## Table of change in volume per atom and distance to the site's neighbours for point defects in crystals that contain silver

The following table covers 9 point defects in crystals that contain silver. The change in volume per atom and distance to the site's neighbours given there were calculated in UPET with PET-MAD-S 1.6.

| crystal | crystal structure | defect | change in volume (%) | mean distance to neighbours (Å) |
|---|---|---|---|---|
| Ag2HgSiSe2S2 | C2 | O-doped, cell of 32 atoms | -2.26 | 1.588 |
| AlAgSeS | Cc | 25% Si | -2.21 | 2.247 |
| Ag | P6_3/mmc | 6.25% Pt | -1.09 | 2.891 |
| AlCu2Ag2 | R3m | 25% Si | -0.73 | 2.727 |
| BaZrAg2Sb4 | P4mm | W-doped, cell of 32 atoms | -0.68 | 3.251 |
| AgAuPd2Sn2 | P-3m1 | Zn-doped, cell of 36 atoms | -0.31 | 2.967 |
| Li3Ag3Sn2 | Pmm2 | In-doped, cell of 32 atoms | -0.21 | 2.957 |
| LiAg2Sn | Heusler | Hf-doped, cell of 32 atoms | 0.43 | 2.809 |
| In2Ag3Sn | P4/mmm | Pb-doped, cell of 24 atoms | 1.57 | 3.137 |

At 3.251 Å, the distance to the site's neighbours of W-doped BaZrAg2Sb4 is the largest in the table. That of O-doped Ag2HgSiSe2S2, at 1.588 Å, is the smallest. Crystals with a larger change in volume per atom tend, on the whole, to have a larger distance to the site's neighbours as well. An exception can be seen in Hf-doped LiAg2Sn, whose change in volume per atom (0.43 %) is larger than that of W-doped BaZrAg2Sb4 (-0.68 %), while its distance to the site's neighbours (2.809 Å) is smaller than that of W-doped BaZrAg2Sb4 (3.251 Å).